Calculated densities of states near the Fermi level of crystals of space group C2/m

For 14 crystals of space group C2/m, the densities of states near the Fermi level listed here were calculated with LDA, using VASP. Structural relaxation preceded these calculations and was done with r2SCAN. Only the mean atomic mass was not calculated, since it follows directly from the formula.

\begin{tabular}{lrr}
\hline
crystal & DOS within 0.2 eV of the Fermi level (states/eV per atom) & mean atomic mass (u) \\
\hline
Ta4NbMo & 1.1 & 152.11 \\
Fe2NiSe4 & 1.0 & 69.47 \\
Ta2Br & 0.8 & 147.27 \\
Ni2Cu3 & 0.8 & 61.60 \\
TiMo2S4 & 0.7 & 52.57 \\
MgHf4Pt & 0.7 & 155.56 \\
Hf4CdPt & 0.6 & 170.24 \\
Nb2Mo3 & 0.6 & 94.73 \\
Ti2SiGe & 0.5 & 49.11 \\
NbW4Mo & 0.4 & 154.04 \\
MoAs2 & 0.4 & 81.93 \\
Ta3NbC4 & 0.3 & 85.47 \\
GaInAu2O4 & 0.1 & 80.31 \\
Si3Pb2 & 0.1 & 99.73 \\
\hline
\end{tabular}

Here the density of states near the Fermi level and the mean atomic mass appear to vary independently of each other.